### Degree of spin polarisation near the Fermi level and density of states near the Fermi level of crystals that contain nickel: calculated values

The table lists the degree of spin polarisation near the Fermi level and density of states near the Fermi level of 8 crystals that contain nickel, calculated with PBE in FLEUR. The crystal structures were relaxed beforehand with a different method, PBEsol. No calculation is needed for the mean atomic mass, which follows from the formula.

| crystal | structure | degree of spin polarisation (%) | mean atomic mass (u) | DOS within 0.2 eV of the Fermi level (states/eV per atom) |
|---|---|---|---|---|
| Fe3Co2Ni | Cmmm | 70 | 57.3 | 0.90 |
| CoNi2Pd | Pmm2 | 78 | 70.7 | 1.39 |
| Fe5Ni | Cmmm | 15 | 56.3 | 1.03 |
| FeCo2NiB2 | Fmm2 | 48 | 42.3 | 1.00 |
| Fe3Co2Ni | P4/mmm | 73 | 57.3 | 1.02 |
| Co3Ni3Cu2 | P4mm | 69 | 60.0 | 1.12 |
| Fe5Co4Ni | Cmmm | 69 | 57.4 | 0.94 |
| NiCuPt | half-Heusler | 73 | 105.8 | 1.43 |

Crystals with a higher degree of spin polarisation near the Fermi level mostly have a higher mean atomic mass as well. Compare Fe3Co2Ni (P4/mmm) and Co3Ni3Cu2. The degree of spin polarisation near the Fermi level is 73 % for Fe3Co2Ni (P4/mmm) and 69 % for Co3Ni3Cu2, and the mean atomic mass is 57.3 u for Fe3Co2Ni (P4/mmm) and 60.0 u for Co3Ni3Cu2. The crystal with the higher degree of spin polarisation near the Fermi level thus has the lower mean atomic mass, against the tendency. The degree of spin polarisation near the Fermi level is highest for CoNi2Pd, at 78 %, and lowest for Fe5Ni, at 15 %.